Here we have 8 crystals with the zinc-blende structure. For each one, the elastic constant C12, lattice parameter a and minimum direct gap were calculated with rSCAN in GPAW 26.7.0.

```
crystal  C12 (GPa)  a (Å)  minimum direct gap (eV)
AlAs            55  5.678                    2.581
CuI             37  6.051                    1.599
CuCl            55  5.357                    0.936
AlSb            40  6.169                    2.026
GaP             65  5.477                    2.255
AgCl            35  5.988                    1.583
InP             53  5.893                    1.023
CuBr            45  5.671                    0.853
```

Put the elastic constant C12 next to the lattice parameter a. Where the elastic constant C12 is higher, the lattice parameter a is mostly smaller. Not every pair follows this. For AlSb, the elastic constant C12 is 40 GPa, above the 35 GPa of AgCl. But the lattice parameter a of AlSb is 6.169 Å, which is larger than the 5.988 Å of AgCl. GaP has the highest elastic constant C12 here, 65 GPa. AgCl has the lowest, 35 GPa.